Calculations with PBEsol in VASP 6.6.1 gave the elastic constant C33, minimum optical phonon frequency and elastic constant C44 of the 13 crystals that contain lanthanum listed here.

```
crystal    structure  C33 (GPa)  min. optical phonon at Γ (cm⁻¹)  C44 (GPa)
CsLaCl4         R-3m      30.77                             44.3       12.8
LaMg2Al3      P6/mmm     130.77                             56.6       40.2
LaAl3Ag2      P6/mmm     181.80                             94.8       58.7
LaCo2Si2      I4/mmm     155.58                            155.7      108.9
La2MnCdO6        R-3     222.23                             97.0       26.0
LaCeO3          P3m1     138.62                            103.6       63.1
LaYSi         I4/mmm     133.44                             55.6        9.4
LaNi2B2C      I4/mmm     255.91                            142.2       55.8
SrLa         WC type      42.84                             53.5       10.6
La2SeO2        P-3m1     167.54                            104.6       62.2
La2Bi         I4/mmm     109.34                             50.3       25.7
LiLaSi      P6_3/mmc      84.53                            -95.7       47.9
LaH2F         P6/mmm     241.16                             46.4        3.9
```

The minimum optical phonon frequency ranged from -95.7 cm⁻¹ for LiLaSi to 155.7 cm⁻¹ for LaCo2Si2. The table showed a tendency for crystals of higher minimum optical phonon frequency to have a higher elastic constant C44. Not every crystal followed this tendency. LaYSi, with a minimum optical phonon frequency of 55.6 cm⁻¹, had a higher minimum optical phonon frequency than LiLaSi (-95.7 cm⁻¹), yet its elastic constant C44 of 9.4 GPa was lower than the 47.9 GPa of LiLaSi. The phonon frequencies in the table were recorded with imaginary values shown as negative ones. Any such value indicated that the structure was unstable in this form.